### Table: band gap and formation energy of crystals that contain aluminium

Calculated band gap and formation energy for 14 crystals that contain aluminium are tabulated here. Method: PBEsol, program: ABINIT. PBEsol usually gives band gaps below the measured values. Whether every crystal here can actually be made is not settled by calculations of this kind. Some are known only on paper.

```
crystal      structure  band gap (eV)  formation energy (eV/atom)
ScAl3Ga4P8        Fmm2           1.51                       −0.51
AlBN2               Cm           2.88                       −1.13
ScAlO3             R-3           4.24                       −3.27
GaAlSb2             Cm           0.54                       −0.12
Nb6AlSb         F4_132           0.00                       −0.26
Al7Pt            Fm-3m           0.00                       −0.25
Al4PN3           P-43m           0.00                       −1.00
Al2Ga2As3P          Pm           0.96                       −0.39
AlHO2             Pnma           5.96                       −2.41
Mo2AlC        P6_3/mmc           0.00                       −0.21
Al3BiO6             Cm           0.45                       −2.37
AlGaIn2P4        P-42m           1.18                       −0.33
ScAlGaIn3N6         Cm           1.00                       −0.59
AlSb         rock salt           0.00                        0.02
```

Where the formation energy is higher, the band gap is smaller in most cases. The comparison between ScAl3Ga4P8 and Al3BiO6 breaks the pattern. The formation energy is −0.51 eV/atom for ScAl3Ga4P8 and −2.37 eV/atom for Al3BiO6, but the band gap of ScAl3Ga4P8, 1.51 eV, is larger than the 0.45 eV found for Al3BiO6.

Mean formation energy: −2.68 eV/atom for the 3 crystals that contain oxygen, −0.43 eV/atom for the rest. AlSb has the highest formation energy (0.02 eV/atom), ScAlO3 the lowest (−3.27 eV/atom). The formation energy of AlHO2 is −2.41 eV/atom, that of Al3BiO6 is −2.37 eV/atom, nearly the same. The band gap is 5.96 eV for AlHO2 but 0.45 eV for Al3BiO6.